This table contains 9 crystals of space group Pmc2_1 that contain oxygen. Their formation energies were computed with r2SCAN in GPAW. The mean atomic mass is not a result of the calculations but follows from the chemical formula.

```
crystal   mean atomic mass (u)  formation energy (eV/atom)
HgGeH2O4                  42.4                     -1.0744
HgSnH2O4                  48.2                     -1.1349
InCuSnO4                  51.6                     -1.3155
HgSiH2O4                  36.8                     -1.3798
MnFeH2O4                  22.1                     -1.5251
TaSbO5                    54.7                     -2.2296
HfWO5                     63.2                     -2.6554
TiVO4                     27.1                     -2.8862
TaNbO5                    50.6                     -2.9048
```

No clear relation between the formation energy and the mean atomic mass is apparent in this table.